The table reports outward shift of the neighbours, maximum shift of a host atom and defect formation energy for 11 point defects in crystals that contain phosphorus. These values were not measured but calculated, with PET-OMat-S in UPET 0.3.1.

| crystal | crystal structure | defect | mean outward shift of neighbours (Å) | max. shift of a host atom (Å) | defect formation energy (eV) |
|---|---|---|---|---|---|
| GaAlP2 | P-4m2 | Al-on-Ga antisite (site 1 of 2), cell of 24 atoms | 0.00 | 0.005 | -0.41 |
| In3AsP2 | Imm2 | As-on-P antisite, cell of 30 atoms | 0.07 | 0.071 | 0.02 |
| AlIn4As2P3 | R3m | P vacancy (next to 4 In), cell of 29 atoms | -0.21 | 0.379 | 2.06 |
| Ga3AsP2 | Cm | Ga-on-As antisite (site 2 of 2), cell of 36 atoms | 0.00 | 0.093 | 2.06 |
| In4As3P | R3m | As vacancy (site 1 of 3), cell of 31 atoms | -0.13 | 0.142 | 2.14 |
| Al6Sb3AsP2 | Pmm2 | Sb vacancy (site 3 of 3), cell of 47 atoms | -0.27 | 0.670 | 2.58 |
| WPCl | – | W-on-P antisite, sheet, cell of 36 atoms | -0.03 | 0.213 | 2.69 |
| Ga3SbAsP | P3m1 | As vacancy, cell of 23 atoms | -0.14 | 0.526 | 2.74 |
| Al4GaP5 | I-4 | P vacancy (next to 4 Al), cell of 29 atoms | -0.10 | 0.103 | 3.82 |
| Al3P2N | P3m1 | Al vacancy (next to 3 N and 1 P), cell of 23 atoms | 0.23 | 0.410 | 4.46 |
| AlB4P5 | Cm | P vacancy (site 4 of 5), cell of 29 atoms | 0.31 | 0.412 | 5.15 |

A broad positive relation between defect formation energy and maximum shift of a host atom is seen: the crystals with a higher defect formation energy mostly show a larger maximum shift of a host atom. Counter to the trend, the P vacancy in Al4GaP5 shows a maximum shift of a host atom of 0.103 Å, which is smaller than the 0.379 Å found for the P vacancy in AlIn4As2P3, even though the P vacancy in Al4GaP5 has the higher defect formation energy (3.82 eV against 2.06 eV). The Al vacancy in Al3P2N and the Sb vacancy in Al6Sb3AsP2 likewise run counter to the trend, since for the Al vacancy in Al3P2N a higher defect formation energy (4.46 eV versus 2.58 eV) is accompanied by a smaller maximum shift of a host atom (0.410 Å versus 0.670 Å). The 3 crystals that contain indium have a mean defect formation energy of 1.41 eV, compared with 2.89 eV for the remaining crystals. The defect formation energy is highest for the P vacancy in AlB4P5 (5.15 eV) and lowest for the Al-on-Ga antisite in GaAlP2 (-0.41 eV). For the W-on-P antisite in WPCl and the As vacancy in Ga3SbAsP, the defect formation energy is almost identical (2.69 eV against 2.74 eV), whereas the maximum shift of a host atom differs clearly (0.213 Å against 0.526 Å).

Neutral defects are assumed throughout, and atoms added or removed are taken from or given to the pure elements.